For 8 films with (11-20) faces, the work function and density of states near the Fermi level given here were computed with PBE+D4, using CP2K. The geometries are taken from an earlier relaxation carried out with PBEsol.

| crystal | crystal structure | film | work function (eV) | DOS within 0.2 eV of the Fermi level (states/eV per atom) |
|---|---|---|---|---|
| Ba2Ca3Al5Si5(11-20) | – | 10 Å, Ba at the surface | 3.197 | 0.45 |
| SrGaCu2(11-20) | R-3m | 6.3 Å | 3.488 | 0.63 |
| LaCu2(11-20) | P6/mmm | 4.3 Å | 3.572 | 1.04 |
| Sr2Ca3Al5Si5(11-20) | – | 10 Å, Sr at the surface | 3.894 | 0.43 |
| CaSi2(11-20) | CdI2 type | 11.6 Å | 4.134 | 0.25 |
| AlInTeC(11-20) | R3m | 5.3 Å | 4.227 | 0.60 |
| CaAlSi(11-20) | – | 10 Å, Ca at the surface | 4.364 | 0.44 |
| Ca3Al5Cd2Si5(11-20) | – | 10 Å, Cd at the surface | 4.749 | 0.46 |

No crystal here exceeds Ca3Al5Cd2Si5(11-20) in work function, and none falls below Ba2Ca3Al5Si5(11-20), whose value of 3.197 eV compares with 4.749 eV for Ca3Al5Cd2Si5(11-20). Within this table there is no discernible connection between the density of states near the Fermi level and the work function.